Here we turn to 6 films with (10-10) faces, whose electron affinity, ionisation energy and minimum direct gap were calculated with WC. All calculations were made in GPAW, and the table below sets out the results. Before these calculations were made, the structures were relaxed with r2SCAN, a different method.

```
crystal             crystal structure              film  electron affinity (eV)  ionisation energy (eV)  minimum direct gap (eV)
MgS(10-10)                   wurtzite            10.5 Å                   3.329                   6.431                     3.15
SiC(10-10)                   wurtzite  16.0 Å, H-capped                   2.485                   4.883                     2.82
CdSe(10-10)                  wurtzite             3.8 Å                   3.929                   5.643                     1.71
Mg3Zn2CdTe6(10-10)               P31m            20.1 Å                   3.857                   5.511                     1.65
GaSb(10-10)                  wurtzite             3.7 Å                   3.790                   5.001                     1.56
ZnO(10-10)                   wurtzite            11.4 Å                   4.900                   5.762                     0.86
```

A larger minimum direct gap mostly goes together with a smaller electron affinity in this table, although some crystals depart from this. Compare CdSe(10-10) with GaSb(10-10). The minimum direct gap is 1.71 eV for CdSe(10-10) and 1.56 eV for GaSb(10-10), so that of CdSe(10-10) is larger. Even so, the electron affinity of CdSe(10-10), 3.929 eV, is larger than that of GaSb(10-10), 3.790 eV. The electron affinity spans a range from 2.485 eV for SiC(10-10) up to 4.900 eV for ZnO(10-10).